Table of maximum gap near the Fermi level and change in volume per atom for point defects in crystals that contain nitrogen

The table below lists maximum gap near the Fermi level and change in volume per atom for 16 point defects in crystals that contain nitrogen, all calculated with PBEsol in VASP.

```
crystal,crystal structure,defect,max. gap near the Fermi level (eV),change in volume (%)
Ge2SiN4,spinel,"In-doped, cell of 28 atoms",0.99,3.0
YGa3In2N6,P3m1,5.56% C,0.21,0.5
ScAlN2,C2/m,"Si-doped, +1% biaxial strain in the (001) plane, cell of 32 atoms",0.72,-0.1
NaNO3,R-3c,"Li-doped, cell of 40 atoms",2.99,-3.1
AlBN2,Pm,"O-doped, cell of 32 atoms",1.56,2.8
Ga3AlN4,P3m1,"Mg-doped, cell of 32 atoms",2.29,1.3
Si3N4,P6_3/m,"Al-doped, cell of 28 atoms",4.14,1.6
GaAlN2,P-4m2,6.25% O,2.38,0.7
Al2Ga3N5,Cm,"Sn-doped, cell of 30 atoms",1.99,3.6
Ge3N4,I-43d,"S-doped, cell of 28 atoms",1.19,5.3
GaAl3N4,P-43m,6.25% C,2.53,1.1
Zn3MoN4,Pmn2_1,"O-doped, cell of 32 atoms",2.09,0.4
Sc2GaN3,I4/mmm,"Zr-doped, cell of 30 atoms",0.32,1.3
KCSN,Pbcm,25% Ca,3.01,-7.8
ZnSiN2,R3m,14.3% B,1.14,-3.2
SiGe5N8,Pm,20% Ce,1.30,6.1
```

The maximum gap near the Fermi level ranges from 0.21 eV for YGa3In2N6 with 5.56% C to 4.14 eV for Al-doped Si3N4. Sorting the table by change in volume per atom does not bring the maximum gaps near the Fermi level into any clear order.